**Crystals of space group R-3m compared by Fermi velocity and density of states near the Fermi level**

Listed below are 6 crystals of space group R-3m together with their Fermi velocity and density of states near the Fermi level, as calculated in FLEUR MaX-R8.1 at the LDA (VWN) level. The geometries used here come from an earlier relaxation with rev-vdW-DF2. The column of mean atomic masses needs no calculation, since it comes straight from the formula.

| crystal | mean Fermi velocity (×10⁵ m/s) | DOS within 0.2 eV of the Fermi level (states/eV per atom) | mean atomic mass (u) |
|---|---|---|---|
| PdBr2 | 2.38 | 1.6 | 88.74 |
| FeCl2 | 1.38 | 0.8 | 42.25 |
| VS2 | 3.14 | 0.7 | 38.35 |
| NbS2 | 4.40 | 0.6 | 52.34 |
| MnS2 | 2.42 | 0.5 | 39.69 |
| TaS2 | 5.20 | 0.5 | 81.69 |

There is a tendency, rather than a strict rule, for a higher Fermi velocity to accompany a lower density of states near the Fermi level. One case running against this is NbS2, whose Fermi velocity (4.40 ×10⁵ m/s) exceeds that of MnS2 (2.42 ×10⁵ m/s) while its density of states near the Fermi level (0.6 states/eV per atom) is higher than that of MnS2 (0.5 states/eV per atom). The highest Fermi velocity in the table belongs to TaS2, at 5.20 ×10⁵ m/s, and the lowest to FeCl2, at 1.38 ×10⁵ m/s.